### Exercise: maximum atomic spin moment and degree of spin polarisation near the Fermi level for crystals of two elements

We look at 8 crystals of two elements. The table gives their maximum atomic spin moment and degree of spin polarisation near the Fermi level. The values were calculated in VASP 6.6.1 with r2SCAN. The atomic positions and cells had already been relaxed with PBEsol. The mean atomic mass was worked out from the formula. It is not a result of the calculations.

```
crystal   structure  mean atomic mass (u)  max. spin moment of an atom (μB)  degree of spin polarisation (%)
HfV         WC type                114.72                             1.509                               42
Fe3Co5         Pmm2                 57.78                             2.658                               75
FeCo8        I4/mmm                 58.59                             2.823                               64
CrAs      NiAs type                 63.46                             2.896                               43
MnGa          P2_13                 62.33                             3.091                               36
MnZn3    Cu3Au type                 62.77                             3.417                               40
Mn3Ga4         Immm                 63.39                             3.564                               15
MnPt7          Cmmm                177.56                             4.027                               13
```

Of all the crystals, MnPt7 has the largest maximum atomic spin moment. It is 4.027 μB. At the other end stands HfV, with 1.509 μB. There is a trend. A higher degree of spin polarisation near the Fermi level tends to go with a smaller maximum atomic spin moment. Compare FeCo8 and HfV. The degree of spin polarisation near the Fermi level is higher for FeCo8, 64 % against 42 %. Still, the maximum atomic spin moment of FeCo8 is larger, 2.823 μB against 1.509 μB.